### Crystals that contain vanadium and their formation energy, mean nearest-neighbour distance and net spin moment per atom

The table lists 12 crystals that contain vanadium. For each one it gives the formation energy, mean nearest-neighbour distance and net spin moment per atom. All values were calculated with PBE+D3(BJ) in VASP 6.6.1. Some of these crystals are known only on paper. These calculations do not tell us which ones can be made.

| crystal | structure | formation energy (eV/atom) | mean nearest-neighbour distance (Å) | net moment per atom (μB) |
|---|---|---|---|---|
| VBrO | Pmmn | -1.695 | 2.13 | 0.667 |
| VCl3 | R-3 | -1.325 | 2.37 | 0.500 |
| VSe2 | P6_3/mmc | -0.692 | 2.48 | 0.282 |
| V2SeS3 | P-3m1 | -0.913 | 2.36 | 0.266 |
| VPtSe4 | P2/m | -0.432 | 2.51 | 0.206 |
| NbVSn2S8 | P2/m | -0.722 | 2.49 | 0.147 |
| VFeTe2S2 | Cm | -0.461 | 2.39 | 0.133 |
| VSbS4 | P-6m2 | -0.401 | 2.50 | 0.127 |
| ScVTe10 | Amm2 | -0.281 | 2.83 | 0.073 |
| VW3SeS7 | P3m1 | -0.920 | 2.40 | 0.068 |
| VSn3Se2S6 | P2/m | -0.519 | 2.52 | 0.063 |
| VAlSe4 | P2/m | -0.599 | 2.48 | 0.059 |

ScVTe10 has the largest mean nearest-neighbour distance in the table, with 2.83 Å. VBrO has the smallest mean nearest-neighbour distance, with 2.13 Å. Compare the mean nearest-neighbour distance and formation energy columns. Mostly, where the mean nearest-neighbour distance is larger, the formation energy is higher too. Compare NbVSn2S8 (mean nearest-neighbour distance 2.49 Å, formation energy -0.722 eV/atom) with VFeTe2S2 (mean nearest-neighbour distance 2.39 Å, formation energy -0.461 eV/atom). NbVSn2S8 has the larger mean nearest-neighbour distance, yet the lower formation energy. VCl3 and VFeTe2S2 have almost the same mean nearest-neighbour distance, 2.37 Å and 2.39 Å. Their formation energy differs clearly: -1.325 eV/atom for VCl3, -0.461 eV/atom for VFeTe2S2.